**Computed gap between filled and empty levels, change in volume per atom and distance to the site's neighbours across bromine-doped crystals that contain chlorine**

This table summarizes gap between filled and empty levels, change in volume per atom and distance to the site's neighbours of 9 bromine-doped crystals that contain chlorine, as computed at the PBEsol level with VASP.

| crystal | crystal structure | defect | gap between filled and empty levels (eV) | change in volume (%) | mean distance to neighbours (Å) |
|---|---|---|---|---|---|
| Pt2NCl | P-4m2 | Br-doped, cell of 32 atoms | 0.0 | 0.94 | 2.526 |
| Cs2AgAuCl6 | I4/mmm | Br-doped, cell of 30 atoms | 0.5 | 0.99 | 2.465 |
| YBi2ClO4 | P4/mmm | Br-doped, cell of 32 atoms | 1.2 | 1.01 | 3.565 |
| CsLaAsCl | R3m | Br-doped, cell of 28 atoms | 1.5 | 0.84 | 3.236 |
| CrH12IN4Cl2 | C2/m | Br-doped, cell of 40 atoms | 2.1 | 0.87 | 2.366 |
| Mg4AsCl5 | P-62m | Br-doped, cell of 30 atoms | 2.4 | 1.45 | 2.603 |
| NaClO3 | P2_1/m | Br-doped, cell of 30 atoms | 4.4 | 1.52 | 1.676 |
| CaCl2 | fluorite | Br-doped, cell of 48 atoms | 4.6 | 0.66 | 2.963 |
| SrClF | P4/nmm | Br-doped, cell of 24 atoms | 5.6 | 1.32 | 3.288 |

The tabulated values show no consistent link between change in volume per atom and gap between filled and empty levels. Among all entries, Br-doped SrClF has the largest gap between filled and empty levels at 5.6 eV, while Br-doped Pt2NCl has the smallest at 0.0 eV.